### Minimum direct gaps for crystals that contain oxygen

I calculated the minimum direct gaps of 11 crystals that contain oxygen with PBE, using FLEUR, and put the results in the table below. All geometries had been relaxed with PBEsol before I ran these calculations. I didn't compute the mean atomic mass. It is simply worked out from the formula.

| crystal | structure | minimum direct gap (eV) | mean atomic mass (u) |
|---|---|---|---|
| CdSnO3 | R32 | 0.7 | 55.82 |
| GaIn3Cd2O8 | R-3m | 1.1 | 54.79 |
| AlInCdO4 | R3m | 1.2 | 45.46 |
| InOF | Fddd | 1.6 | 49.94 |
| WO3 | ReO3 type | 1.7 | 57.96 |
| MgCdSn2O6 | R3 | 1.9 | 47.01 |
| KLaSn2O6 | P4/mmm | 2.1 | 51.14 |
| Si3GeO8 | Immm | 3.9 | 23.74 |
| HfSiO4 | I-4m2 | 4.1 | 45.10 |
| NaScO2 | R-3m | 4.7 | 24.99 |
| BeO | zinc blende | 7.7 | 12.51 |

I get the largest minimum direct gap for BeO, 7.7 eV, and the smallest minimum direct gap for CdSnO3, 0.7 eV. The minimum direct gap and the mean atomic mass run against each other fairly well: a larger minimum direct gap mostly means a lower mean atomic mass, with some exceptions. I'd point to KLaSn2O6 and AlInCdO4 as one exception. The minimum direct gap is 2.1 eV for KLaSn2O6 and 1.2 eV for AlInCdO4, while the mean atomic mass is 51.14 u for KLaSn2O6 and 45.46 u for AlInCdO4, so the mean atomic mass of KLaSn2O6 is higher despite its larger minimum direct gap. Another exception is WO3: its minimum direct gap is larger than that of GaIn3Cd2O8 (1.7 eV against 1.1 eV), yet its mean atomic mass is higher (57.96 u against 54.79 u). Averaged over the 4 crystals that contain cadmium, the minimum direct gap is 1.2 eV. For the rest it is 3.7 eV.